We calculated net spin moment per atom and volume per atom for 6 crystals that contain oxygen with MS-PBEl, using VASP 6.6.1, and put the results in the table below. Just to be clear, the mean atomic mass comes from the formula, not from the calculations.

| crystal | net moment per atom (μB) | volume per atom (Å³) | mean atomic mass (u) |
|---|---|---|---|
| MoO2 (P4_2/mnm) | 0.67 | 11.610 | 42.6 |
| MgVO2 (C2/m) | 0.00 | 9.813 | 26.8 |
| BaFe2SnO6 (P4/mmm) | 0.75 | 11.860 | 46.4 |
| SrMnTeO6 (P312) | 0.33 | 13.906 | 40.7 |
| Ba2WMoO6 (Fm-3m) | 0.20 | 13.695 | 65.0 |
| SrReTeO6 (P312) | 0.11 | 15.331 | 55.3 |

Between mean atomic mass and net spin moment per atom there's no clear relation in this table. Of all the crystals listed, BaFe2SnO6 comes out with the largest net spin moment per atom, 0.75 μB, while MgVO2 has the smallest, 0.00 μB.